### Calculated density of states near the Fermi level and net spin moment per atom for crystals that contain iron

Here is a table of 8 crystals that contain iron with their density of states near the Fermi level and net spin moment per atom, all calculated with BLYP in VASP 6.6.1. The atomic positions and cell shapes were taken from a prior PBE relaxation.

| crystal | structure | DOS within 0.2 eV of the Fermi level (states/eV per atom) | net moment per atom (μB) |
|---|---|---|---|
| FeNi3 | Pmmn | 0.9 | 1.1 |
| FeNi3 | Cu3Au type | 0.8 | 1.2 |
| Fe2Co2Ni | R3m | 1.0 | 1.8 |
| AlFe | CsCl type | 1.1 | 0.3 |
| FeSnBi2O6 | Cm | 0.2 | 0.4 |
| FeNi3 | I4/mmm | 1.0 | 1.1 |
| Fe4Co3Ni | Im-3m | 1.1 | 2.1 |
| FeNiPdPt | Pmmm | 1.0 | 1.1 |

The net spin moment per atom is largest for Fe4Co3Ni, with 2.1 μB, and smallest for AlFe, with 0.3 μB. In this table there is no clear relation between the density of states near the Fermi level and the net spin moment per atom.